The following table gives the net spin moment per atom and band gap for 8 crystals that contain oxygen. These values come from mBJ calculations carried out in VASP 6.6.1. The geometries entering these calculations had been relaxed with PBE. No calculation enters the mean atomic mass, which is fixed by the chemical formula.

```
crystal    structure  net moment per atom (μB)  mean atomic mass (u)  band gap (eV)
BiFeO3           R3c                       0.0                    63          2.369
ZrHf2MoO8       Amm2                       0.2                    56          2.537
LaFe2BiO6         R3                       0.0                    56          2.277
TiMn2SnO6         R3                       0.0                    37          1.952
YSc2TiO6         R32                       0.1                    32          2.307
YTiAl2O6       I-42m                       0.1                    29          1.721
Fe3PO7           R3m                       1.4                    28          2.152
MnSiO4          Cmmm                       0.5                    25          1.114
```

Crystals with a higher mean atomic mass tend to have a smaller net spin moment per atom. ZrHf2MoO8 departs from this trend. Its mean atomic mass is higher than that of TiMn2SnO6 (56 u against 37 u), yet its net spin moment per atom is larger (0.2 μB against 0.0 μB).